For 10 crystals of space group P3m1, the density, volume per atom and formation energy were calculated with PET-OMat-S using UPET 0.3.1. The values are given below. The mean atomic mass in the table is not a result of the calculations but follows directly from the formula.

| crystal | density (g/cm³) | mean atomic mass (u) | volume per atom (Å³) | formation energy (eV/atom) |
|---|---|---|---|---|
| Co7Au2Sn3 | 10.845 | 96.88 | 14.8 | 0.135 |
| TaSi4C5 | 5.218 | 35.33 | 11.2 | -0.106 |
| GaIn2SbAs2 | 5.265 | 95.16 | 30.0 | -0.163 |
| HgPb3S4 | 5.904 | 118.80 | 33.4 | -0.317 |
| TiCr3Al2C2 | 4.966 | 35.23 | 11.8 | -0.338 |
| Cd2HgTe3 | 6.115 | 134.70 | 36.6 | -0.359 |
| CdSnTeSe | 5.121 | 109.42 | 35.5 | -0.360 |
| Y2MgAg2Sn | 6.123 | 89.43 | 24.3 | -0.378 |
| Na2Li2Se3S | 3.064 | 41.10 | 22.3 | -0.830 |
| LiAuCl2 | 4.819 | 68.70 | 23.7 | -0.984 |

On the whole, volume per atom increases along with mean atomic mass: where the mean atomic mass is higher, the volume per atom is usually larger too. Exceptions exist, such as Co7Au2Sn3 compared with Y2MgAg2Sn. The mean atomic mass of Co7Au2Sn3 (96.88 u) is higher than that of Y2MgAg2Sn (89.43 u), but its volume per atom (14.8 Å³) is smaller than 24.3 Å³. Co7Au2Sn3 and GaIn2SbAs2 have almost the same mean atomic mass (96.88 u and 95.16 u), but clearly differ in volume per atom (14.8 Å³ and 30.0 Å³).